### Computed defect formation energy and maximum shift of a host atom of point defects in crystals that contain indium

Each row holds one of 15 point defects in crystals that contain indium. The columns give the defect formation energy and maximum shift of a host atom, calculated with LDA in CP2K.

```
crystal,crystal structure,defect,defect formation energy (eV),max. shift of a host atom (Å)
ZnIn2S4,–,"Zn vacancy, sheet, cell of 27 atoms",4.128,0.09
InSe,P6_3/mmc,"In-on-Se antisite, cell of 32 atoms",3.518,0.09
Al5InSb6,Pm,"Sb vacancy (site 5 of 6), cell of 23 atoms",3.514,0.73
GaInS2,P-6m2,"S vacancy (next to 3 In), cell of 31 atoms",2.110,0.23
In2SbP,P3m1,"In vacancy (next to 1 P and 3 Sb), cell of 35 atoms",1.704,0.57
Al3In3As5P,P3m1,"As-on-In antisite (site 3 of 3), cell of 36 atoms",1.466,0.09
AgInTe2,P-4m2,"Ag vacancy, cell of 31 atoms",0.375,0.27
InTe,I4/mcm,"In vacancy (10-fold site), cell of 31 atoms",0.315,0.37
GaIn2Sb3,P3m1,"In-on-Ga antisite, cell of 24 atoms",-0.029,0.13
Al2In3As4P,R3m,"P-on-As antisite (next to 4 In), cell of 30 atoms",-0.091,0.07
Ga2In2AsP3,R3m,"P-on-As antisite, cell of 32 atoms",-0.219,0.07
GaIn5P6,P-4m2,"Ga-on-In antisite (site 3 of 3), cell of 24 atoms",-0.300,0.14
In2TeSe,Pmn2_1,"Se-on-Te antisite (site 1 of 2), cell of 32 atoms",-0.317,0.08
AlIn4As4P,Cm,"Al-on-In antisite (site 2 of 4), cell of 30 atoms",-0.555,0.14
MgIn2S4,spinel,"O interstitial, cell of 29 atoms",-0.798,0.47
```

Among the crystals, 3 contain antimony. Their mean maximum shift of a host atom is 0.48 Å, against 0.18 Å for the rest. The defect formation energy varies without a clear pattern when the crystals are compared by maximum shift of a host atom.

Each defect is neutral. Its energy is computed for atoms exchanged with the pure elements.